The table below collects the calculated effective hole mass, formation energy and mean nearest-neighbour distance of 11 crystals that contain bismuth, obtained with PBE in VASP 6.6.1.

| crystal | structure | hole mass (mₑ) | formation energy (eV/atom) | mean nearest-neighbour distance (Å) |
|---|---|---|---|---|
| BiClO | P4/nmm | 1.1 | −1.273 | 2.5897 |
| LaSc2BiO6 | P3m1 | 1.6 | −2.766 | 2.2066 |
| YScBi2O6 | P3m1 | 0.6 | −2.249 | 2.2776 |
| ScAlBi2O6 | Imm2 | 1.3 | −2.109 | 2.0547 |
| BiSbTe2Se | Pm | 0.3 | −0.227 | 2.9538 |
| BiSbTe2Se | Cm | 0.3 | −0.221 | 2.9833 |
| CdBi2S4 | I-42d | 0.7 | −0.378 | 2.6333 |
| Al3B3Bi2SbAs3 | Cm | 0.1 | 0.131 | 2.2624 |
| Al5Bi2Sb3 | R3m | 0.1 | −0.071 | 2.7190 |
| KZr2BiO6 | Amm2 | 1.9 | −2.627 | 2.1534 |
| Al8Bi2Sb3As3 | Fmm2 | 0.1 | −0.192 | 2.5836 |

For the 5 crystals that contain oxygen, the effective hole mass averages 1.3 mₑ, whereas the other crystals average 0.3 mₑ. Where the effective hole mass is larger, the formation energy is usually lower. For BiClO, the effective hole mass of 1.1 mₑ exceeds the 0.6 mₑ of YScBi2O6, yet its formation energy is higher, −1.273 eV/atom against −2.249 eV/atom, contrary to the trend.

These calculations leave open whether all of the crystals can be made. Some of them exist only on paper.